Exercise on crystals of space group P-4m2: band gap and density

The table below lists the band gap and density of 12 crystals of space group P-4m2, all calculated with PBE+D3 in SIESTA.

| crystal | band gap (eV) | density (g/cm³) |
|---|---|---|
| GaInSb2 | 0.000 | 5.4 |
| HgCdSe2 | 0.000 | 6.9 |
| Ga2SbAs | 0.000 | 5.2 |
| GaInAs2 | 0.000 | 5.2 |
| HgCdTe2 | 0.183 | 6.9 |
| Cd2TeSe | 0.581 | 5.6 |
| MgZn2CdTe4 | 1.413 | 5.2 |
| MgHgI4 | 1.959 | 4.9 |
| MgHgBr4 | 2.210 | 4.6 |
| MgHgCl4 | 2.466 | 3.7 |
| Be2SeS | 2.564 | 3.5 |
| MgZnS2 | 2.799 | 3.0 |

Crystals with a larger band gap mostly have a lower density, although this is a tendency rather than a strict rule. The tendency does not hold for Cd2TeSe and Ga2SbAs. The band gap of Cd2TeSe is larger, 0.581 eV against 0.000 eV, but its density, 5.6 g/cm³, is higher than that of Ga2SbAs, 5.2 g/cm³. A clean trend appears in MgHgCl4 3.7 g/cm³, MgHgBr4 4.6 g/cm³, MgHgI4 4.9 g/cm³: with each step down the group, the density rises.